Each row of the table is one of 7 crystals of space group R-3m. The columns give effective electron mass, effective hole mass and minimum direct gap, calculated with LDA and the program GPAW. Before these calculations, all structures had been relaxed with PBE.

```
crystal     electron mass (mₑ)  hole mass (mₑ)  minimum direct gap (eV)
SrMgBr4                   0.28           1.172                    2.804
YInN2                     0.17           0.624                    1.694
BP                        0.34           0.266                    2.339
SnPbCl4                   0.52           1.544                    2.907
Li2NbCo3O8                1.22           2.731                    0.634
ScInN2                    0.70           0.411                    2.293
SrSnSe2                   0.20           0.326                    0.965
```

The largest minimum direct gap in the table belongs to SnPbCl4, at 2.907 eV. The smallest belongs to Li2NbCo3O8, at 0.634 eV. We look for a trend between the effective electron mass and the minimum direct gap. This table shows none.